### Results for crystals of space group R-3m that contain iodine: density and volume per atom

I've put the density and volume per atom of 10 crystals of space group R-3m that contain iodine into the table below. The figures come from PBE calculations run in VASP.

| crystal | density (g/cm³) | volume per atom (Å³) |
|---|---|---|
| Ge4I | 4.4 | 31.57 |
| K2IBr | 2.8 | 41.93 |
| Au2I | 11.4 | 25.31 |
| SmZn3I2 | 6.3 | 26.27 |
| K2ICl | 2.6 | 38.96 |
| K2IF | 3.0 | 31.38 |
| Al3Si2I | 3.3 | 22.41 |
| NaI | 3.6 | 34.80 |
| GeI | 5.3 | 31.37 |
| WI | 12.9 | 20.03 |

Of all the crystals here, WI has the highest density (12.9 g/cm³) and K2ICl the lowest (2.6 g/cm³). The table suggests that the volume per atom tends to be smaller in crystals whose density is higher, at least as a rule. GeI goes against this: its density is higher than that of Al3Si2I (5.3 g/cm³ against 3.3 g/cm³), yet its volume per atom is larger (31.37 Å³ against 22.41 Å³). Although GeI has more volume per atom than Al3Si2I, it is still denser, because its mean atomic mass is higher: 99.8 u compared with 44.0 u. Likewise, NaI has a density of 3.6 g/cm³ and K2IF one of 3.0 g/cm³, so the density of NaI is higher. Even so, the volume per atom of NaI (34.80 Å³) is larger than that of K2IF (31.38 Å³). NaI is the denser of the two even though it has the larger volume per atom. The reason is that its atoms are heavier on average, 74.9 u against 56.0 u for K2IF. For K2IF 3.0 g/cm³, K2ICl 2.6 g/cm³, K2IBr 2.8 g/cm³, in which each step replaces one element by the one below it in its group, the density does not move steadily in one direction.